# Results for crystals with the rock-salt structure: minimum direct gaps

This table covers 6 crystals with the rock-salt structure. Their minimum direct gaps come from PBEsol+SOC calculations run in FLEUR MaX-R8.1. The crystal structures were relaxed beforehand with r2SCAN. The mean atomic mass column is derived from each formula rather than computed.

\begin{tabular}{lrr}
\hline
crystal & minimum direct gap (eV) & mean atomic mass (u) \\
\hline
SnS & 0.2 & 75 \\
SnTe & 0.2 & 123 \\
SnSe & 0.2 & 99 \\
BaO & 2.0 & 77 \\
NaI & 3.2 & 75 \\
CsI & 3.5 & 130 \\
\hline
\end{tabular}

Averaged over the 3 crystals that contain tin, the minimum direct gap is 0.2 eV, against 2.9 eV for the rest. The mean atomic mass and the minimum direct gap vary here without an evident connection.